Table of effective electron mass, effective hole mass, electron affinity and ionisation energy for sheets that contain selenium

The table lists the effective electron mass, effective hole mass, electron affinity and ionisation energy of 6 sheets that contain selenium. All values were calculated with PBE in CP2K 2026.2. All structures had been relaxed with PBE+D3(BJ) first. That is a different method from the one used here.

```
crystal,form,electron mass (mₑ),hole mass (mₑ),electron affinity (eV),ionisation energy (eV)
ZrHf3Se7S,single layer,0.3,0.183,5.20,5.73
ZrHf3Se4S4,single layer,0.4,0.205,5.18,5.83
HfSeS,3 layers,0.4,0.219,5.26,5.85
HfSn2Se6,single layer,0.4,0.282,5.57,5.92
PtSnSe2S2,single layer,0.5,0.412,4.67,5.44
W2SeS3,single layer,0.4,0.427,3.62,5.47
```

The effective electron mass and the effective hole mass tend to rise together. A larger effective electron mass mostly goes with a larger effective hole mass. One exception is PtSnSe2S2. It has a larger effective electron mass than W2SeS3 (0.5 mₑ against 0.4 mₑ), but a smaller effective hole mass (0.412 mₑ against 0.427 mₑ). The effective hole mass is largest for W2SeS3 (0.427 mₑ) and smallest for ZrHf3Se7S (0.183 mₑ).